Table of mean nearest-neighbour distance, minimum optical phonon frequency and maximum zone-centre phonon frequency without LO shift for crystals that contain calcium

For 13 crystals that contain calcium we computed the mean nearest-neighbour distance, minimum optical phonon frequency and maximum zone-centre phonon frequency without LO shift with PBE in CP2K 2026.2, and the results are collected in the table. We list the mean atomic mass as well, but it is fixed by the formula and not computed in these runs.

| crystal | structure | mean nearest-neighbour distance (Å) | mean atomic mass (u) | min. optical phonon at Γ (cm⁻¹) | max. phonon at Γ, no LO shift (cm⁻¹) |
|---|---|---|---|---|---|
| Ca2CuBiO4 | P4/mmm | 2.27 | 52.1 | -187.59 | 511.7 |
| BaCaSn2O6 | P4/mmm | 2.23 | 51.1 | -146.30 | 728.2 |
| Ca2ZrTiO6 | I4/m | 2.08 | 31.5 | -133.69 | 798.8 |
| RbCaScN2 | P-4m2 | 2.49 | 39.7 | -54.81 | 535.8 |
| BaCaIN | Pmm2 | 2.62 | 79.6 | 26.10 | 397.4 |
| CaCd2Sb2 | P-3m1 | 3.00 | 101.7 | 45.64 | 160.4 |
| Ca4SnBi | P4mm | 3.24 | 81.3 | 55.40 | 204.7 |
| CaZnAsI | R3m | 2.80 | 76.8 | 59.82 | 223.3 |
| Ca2AuAs | Heusler | 3.15 | 88.0 | 62.46 | 189.8 |
| CaLiGaAs2 | P3m1 | 2.61 | 53.3 | 92.21 | 370.5 |
| Ca2SeS | P-6m2 | 2.86 | 47.8 | 100.89 | 222.9 |
| Ca3SbN | Pm-3m | 2.64 | 51.2 | 105.58 | 316.2 |
| CaGaGeH | P3m1 | 2.11 | 45.9 | 132.19 | 1143.4 |

- There is a tendency in the table: a larger mean nearest-neighbour distance mostly comes with a lower maximum zone-centre phonon frequency without LO shift.
- Compare Ca4SnBi with CaCd2Sb2. Although Ca4SnBi has a larger mean nearest-neighbour distance (3.24 Å versus 3.00 Å), its maximum zone-centre phonon frequency without LO shift is higher (204.7 cm⁻¹ versus 160.4 cm⁻¹).
- Among these crystals, Ca2ZrTiO6 has the smallest mean nearest-neighbour distance, 2.08 Å, while Ca4SnBi has the largest mean nearest-neighbour distance, 3.24 Å.

A word on the phonon table for those new to it: negative frequencies are how imaginary ones are written, and any structure that has them is not stable in this form.